# Calculated minimum direct gap and surface energy of films with (100) faces that contain carbon

The minimum direct gap and surface energy of 8 films with (100) faces that contain carbon were calculated with PBEsol in the unnamed plane-wave code and are tabulated below.

```
crystal          crystal structure    film  minimum direct gap (eV)  surface energy (J/m²)
SrB2C2(100)                 I4/mcm  10.8 Å                    1.497                    2.1
SiC(100)                      C2/m  10.0 Å                    1.012                    1.4
Si2GeC(100)                 Pmn2_1   6.8 Å                    0.763                    1.3
Si2GeSnC2(100)               I-4m2   3.5 Å                    0.211                    0.9
Si5Ge4C(100)                  Imm2   3.7 Å                    0.989                    0.9
GeSn2C(100)                 Pmn2_1   7.8 Å                    0.530                    0.9
Zr4P4C(100)                 I4/mmm   4.6 Å                    0.512                    0.8
Si2Ge4Sn3C(100)               Imm2   4.0 Å                    0.447                    0.6
```

Among these crystals the surface energy is highest for SrB2C2(100) (2.1 J/m²) and lowest for Si2Ge4Sn3C(100) (0.6 J/m²). A larger minimum direct gap tends to go with a higher surface energy. The tendency does not hold for Zr4P4C(100) and Si2GeSnC2(100): the minimum direct gap of Zr4P4C(100) is larger (0.512 eV against 0.211 eV), while its surface energy is lower (0.8 J/m² against 0.9 J/m²). Averaged over the 5 crystals that contain germanium, the surface energy is 0.9 J/m², compared with 1.4 J/m² for the rest.